Data set on crystals of space group Pm-3n: formation energy and lattice parameter a

The table below lists the formation energy and lattice parameter a of 13 crystals of space group Pm-3n, as calculated with r2SCAN in VASP.

\begin{tabular}{lrr}
\hline
crystal & formation energy (eV/atom) & a (Å) \\
\hline
Ta3Sb & -0.151 & 5.2753 \\
PtW3 & 0.040 & 5.0139 \\
Re3Si & 0.220 & 4.8376 \\
V3Pt & -0.487 & 4.7879 \\
Cr3Sn & 0.494 & 4.7496 \\
GaRe3 & 0.218 & 4.8859 \\
V3Ir & -0.572 & 4.7614 \\
ReW3 & 0.024 & 4.9954 \\
V3Sb & -0.273 & 4.9096 \\
GaW3 & 0.046 & 4.9720 \\
Ta3Ga & -0.120 & 5.1665 \\
Nb3In & -0.048 & 5.3072 \\
Nb3Bi & -0.042 & 5.3531 \\
\hline
\end{tabular}

No clear relation between lattice parameter a and formation energy is apparent in this table. Averaged over the 3 crystals that contain vanadium, the lattice parameter a is 4.8196 Å. For the remaining crystals the mean is 5.0556 Å. A comparison of Cr3Sn and V3Ir shows that a similar lattice parameter a (4.7496 Å, 4.7614 Å) does not imply a similar formation energy (0.494 eV/atom, −0.572 eV/atom).